### Calculated values of minimum direct gap and effective hole mass for crystals that contain scandium

For 8 crystals that contain scandium, the minimum direct gap and effective hole mass were calculated with AK13, using VASP 6.6.1. The results are collected in the following table. Relaxation of the crystal structures had been carried out earlier, with r2SCAN. The mean atomic mass listed in the table followed from the formula alone, not from the calculations.

```
crystal            mean atomic mass (u)  minimum direct gap (eV)  hole mass (mₑ)
ScSbO4 (Cmmm)                     38.45                    2.591            2.11
ScAl2GaN4 (P2/m)                  28.08                    2.455            0.60
ScPO4 (Cmmm)                      23.32                    2.200            2.37
ScAsO4 (Cmmm)                     30.65                    1.865            2.27
Sc4Cu4Se7S (Imm2)                 63.68                    1.761            1.33
ScAg2BiS4 (P2/m)                  74.74                    1.745            0.30
ScAg2SbS4 (P2/m)                  63.84                    1.431            0.25
YScAl2N4 (P2/m)                   30.48                    1.391            0.53
```

As a tendency, the minimum direct gap increased along with the effective hole mass across the table. One exception was ScPO4: its effective hole mass was larger than that of ScSbO4 (2.37 mₑ against 2.11 mₑ), yet its minimum direct gap, 2.200 eV, was smaller than the 2.591 eV of ScSbO4. The series ScPO4 2.37 mₑ, ScAsO4 2.27 mₑ, ScSbO4 2.11 mₑ showed a steady fall of the effective hole mass as one element was replaced by the next one down its group. Averaged over the 3 crystals that contain oxygen, the effective hole mass came to 2.25 mₑ, against 0.60 mₑ for the remaining crystals. The largest effective hole mass in the table was that of ScPO4, 2.37 mₑ, and the smallest was that of ScAg2SbS4, 0.25 mₑ.